We used UPET 0.3.1 with PET-OMat-S to calculate the mean nearest-neighbour distance and formation energy of 8 crystals that contain titanium. The table shows the values.

| crystal | structure | mean nearest-neighbour distance (Å) | formation energy (eV/atom) |
|---|---|---|---|
| Ti3Rh | Cu3Au type | 2.827 | -0.303 |
| TiAl | Pmm2 | 2.803 | -0.247 |
| TiNiMo2Ge8 | Pm | 2.579 | -0.135 |
| Ti2TaNbSi4 | Pmmm | 2.579 | -0.391 |
| Ti4Co7Si3Ge3 | R3m | 2.401 | -0.620 |
| Ti4Nb2CN | P-3m1 | 2.321 | -0.674 |
| ZrTiC | R3m | 2.187 | -0.625 |
| TiSi2N4 | I-42d | 1.786 | -1.088 |

Crystals with a larger mean nearest-neighbour distance mostly have a higher formation energy as well. An exception is Ti3Rh. Its mean nearest-neighbour distance is larger than that of TiNiMo2Ge8 (2.827 Å against 2.579 Å), but its formation energy is lower: -0.303 eV/atom against -0.135 eV/atom. The 3 crystals that contain silicon have a mean formation energy of -0.700 eV/atom. The others have a mean of -0.397 eV/atom.

Whether every crystal here can be made is not shown by calculations of this kind. Some of them exist only on paper.